# Results for crystals that contain indium: Poisson's ratio and Young's modulus

This table collects 12 crystals that contain indium. Their Poisson's ratio and Young's modulus were calculated with SevenNet at the SevenNet-l3i5 level.

```
crystal	structure	Poisson's ratio	Young's modulus (GPa)
ZnIn2S4	I-4	0.285	43.05
La2In8Co	P4/mmm	0.355	48.96
HfIn2CdO6	P-6m2	0.430	49.22
Ga3In3TeSe5	Pm	0.293	49.42
Ga2In3As5	C2	0.293	65.19
InTlP2	R3m	0.233	71.35
Mg4NbInO8	I-4	0.341	77.07
In2CO	P3m1	0.327	98.38
Ti5In2CoN2	I4/mmm	0.343	131.54
AlInCu2O4	P2/m	0.343	141.56
Lu2GaInO6	R3	0.321	172.77
AlGaIn2O6	P-6m2	0.305	199.57
```

In this table, Poisson's ratio and Young's modulus do not appear to be related in any clear way. With a Poisson's ratio of 0.341 for Mg4NbInO8 and 0.343 for AlInCu2O4, the two are almost equal in Poisson's ratio. Their Young's modulus values, 77.07 GPa and 141.56 GPa, are not.